For 16 crystals that contain oxygen, the volume per atom and band gap were calculated with r2SCAN, using the unnamed code. The results are given in the following table.

\begin{tabular}{lrr}
\hline
crystal & volume per atom (Å³) & band gap (eV) \\
\hline
CO2 (P3\_121) & 7.1 & 7.016 \\
SiO2 (Ima2) & 17.9 & 6.453 \\
YScTa2O8 (P2) & 12.2 & 4.726 \\
LuGaO3 (P6\_3cm) & 11.8 & 3.352 \\
Na4TiP2O9 (Cmme) & 12.9 & 3.233 \\
ZrTiGe2O6 (I4mm) & 13.5 & 1.888 \\
Mg4ZnCd2O7 (Cm) & 10.6 & 1.866 \\
Zn2CuAs2O8 (P-1) & 12.0 & 1.602 \\
LiTa2CuO6 (R32) & 10.8 & 1.065 \\
NaSbO3 (cubic perovskite) & 11.9 & 0.333 \\
Zr3GeO8 (I4/mmm) & 10.5 & 0.285 \\
Al2CdSnO6 (P-6m2) & 12.3 & 0.000 \\
YTiO3 (cubic perovskite) & 11.5 & 0.000 \\
NaWO2 (R-3m) & 10.3 & 0.000 \\
RbKW2O6 (Fm-3m) & 12.3 & 0.000 \\
SrTa2PbO6 (Fm-3m) & 13.2 & 0.000 \\
\hline
\end{tabular}

Of the crystals in the table, SiO2 had the largest volume per atom, at 17.9 Å³, and CO2 the smallest, at 7.1 Å³. For these crystals, the band gap was not a useful guide to the volume per atom, as the two showed no clear relation.